**Crystals that contain niobium: volume per atom and density**

Below you'll find volume per atom and density of 11 crystals that contain niobium, as calculated with PBE in VASP. Unlike the other columns, the mean atomic mass follows from the formula alone.

| crystal | structure | mean atomic mass (u) | volume per atom (Å³) | density (g/cm³) |
|---|---|---|---|---|
| NbAs | R-3m | 83.91 | 18.4 | 7.594 |
| Nb2SiO3 | P6/mmm | 43.65 | 12.0 | 6.045 |
| NbSiO4 | Amm2 | 30.83 | 11.9 | 4.309 |
| Ba4Nb | Pm-3m | 128.45 | 50.4 | 4.230 |
| ZrNbGe2 | P6mm | 82.35 | 24.0 | 5.690 |
| Nb2Te | P4/mmm | 104.47 | 21.7 | 7.994 |
| NbAg4 | P-3m1 | 104.88 | 17.8 | 9.800 |
| ZrNb2N4 | Cmmm | 47.58 | 12.0 | 6.562 |
| NbCu2 | cubic Laves | 73.33 | 13.9 | 8.744 |
| Nb2Si | cubic Laves | 71.30 | 18.1 | 6.530 |
| Nb2Si2O | I4/mmm | 51.60 | 16.0 | 5.348 |

Crystals with a higher mean atomic mass mostly have a larger volume per atom as well, though not in every case. Compare NbAg4 with ZrNbGe2: NbAg4 has the higher mean atomic mass, 104.88 u against 82.35 u, while its volume per atom of 17.8 Å³ is smaller than the 24.0 Å³ of ZrNbGe2. The largest volume per atom in the table belongs to Ba4Nb at 50.4 Å³, and the smallest to NbSiO4 at 11.9 Å³. With PBE, volumes tend to be slightly too large, and densities correspondingly slightly too low.